### Volume per atom and minimum optical phonon frequency across crystals of three elements

Below are the volume per atom and minimum optical phonon frequency of 8 crystals of three elements, each calculated with LAK using VASP 6.6.1.

<table>
<tr><th>crystal</th><th>structure</th><th>volume per atom (Å³)</th><th>min. optical phonon at Γ (cm⁻¹)</th></tr>
<tr><td>ScAlN2</td><td>P4/mmm</td><td>10.22</td><td>127</td></tr>
<tr><td>AlIn2N3</td><td>P-3m1</td><td>11.39</td><td>110</td></tr>
<tr><td>YAlN2</td><td>P4/mmm</td><td>12.31</td><td>-333</td></tr>
<tr><td>ScInN2</td><td>P4/mmm</td><td>12.35</td><td>134</td></tr>
<tr><td>YScN2</td><td>P4/mmm</td><td>13.47</td><td>-100</td></tr>
<tr><td>BeTeO4</td><td>I-4</td><td>14.88</td><td>157</td></tr>
<tr><td>ZrSiO4</td><td>F-43m</td><td>23.44</td><td>39</td></tr>
<tr><td>Al4SbAs3</td><td>Pmm2</td><td>25.22</td><td>77</td></tr>
</table>

I find no clear link between the volume per atom and the minimum optical phonon frequency for these crystals. With volumes per atom of 12.31 Å³ and 12.35 Å³, YAlN2 and ScInN2 are almost alike. Their minimum optical phonon frequencies, -333 cm⁻¹ and 134 cm⁻¹, are not. Of all entries, BeTeO4 shows the highest minimum optical phonon frequency, 157 cm⁻¹. At the other end is YAlN2, with -333 cm⁻¹. I report imaginary phonon frequencies with a minus sign. A structure that has one is not stable in the form shown.